This table collects calculated values for 8 crystals that contain tin. The properties shown are density and volume per atom, and every value comes from PBEsol calculations in VASP 6.6.1.

```
crystal                 density (g/cm³)  volume per atom (Å³)
WSn3O8 (Immm)                      7.51                12.310
ZnAu2SnSe4 (I-42m)                 7.26                25.562
Ba4TiSn3S12 (I4mm)                 4.28                25.951
Sn5C3 (P-43m)                      6.52                20.036
SnTe2 (Pa-3)                       5.96                34.726
CuSnO3 (Pca2_1)                    7.05                10.845
InCuAu2Sn4 (Pmn2_1)                9.47                22.942
Cd2Hg4Sn2Te7S (I4/mmm)             8.36                27.187
```

The volume per atom spans a range from 10.845 Å³ for CuSnO3 up to 34.726 Å³ for SnTe2. These are the smallest and largest values in the table. The density and the volume per atom show no clear connection in these results. The density of a crystal is its mean atomic mass divided by its volume per atom. With the mass in u and the volume in Å³, multiplying by 1.6605 gives the density in g/cm³.